Crystals that contain calcium: computed volume per atom and maximum zone-centre phonon frequency without LO shift

The table below gives the volume per atom and maximum zone-centre phonon frequency without LO shift of 9 crystals that contain calcium, all calculated with PBEsol in ABINIT.

```
crystal,volume per atom (Å³),"max. phonon at Γ, no LO shift (cm⁻¹)"
Ca2AlSbO6 (Fm-3m),11.20,869
Ca2TaGaO6 (I4/m),11.43,850
CaSnO3 (cubic perovskite),13.06,742
CaTiO3 (cubic perovskite),11.31,589
CaZn3O4 (P-43m),12.86,512
CaSi (Cmcm),22.99,384
Ca3SbN (Pm-3m),22.15,317
CaO (rock salt),13.51,274
CaPb2Bi2 (P-3m1),34.76,116
```

On the whole, the volume per atom is smaller where the maximum zone-centre phonon frequency without LO shift is higher. Compare CaSi with CaO: maximum zone-centre phonon frequency without LO shift 384 cm⁻¹ against 274 cm⁻¹, volume per atom 22.99 Å³ against 13.51 Å³. The maximum zone-centre phonon frequency without LO shift of CaSi is higher, and still its volume per atom is larger.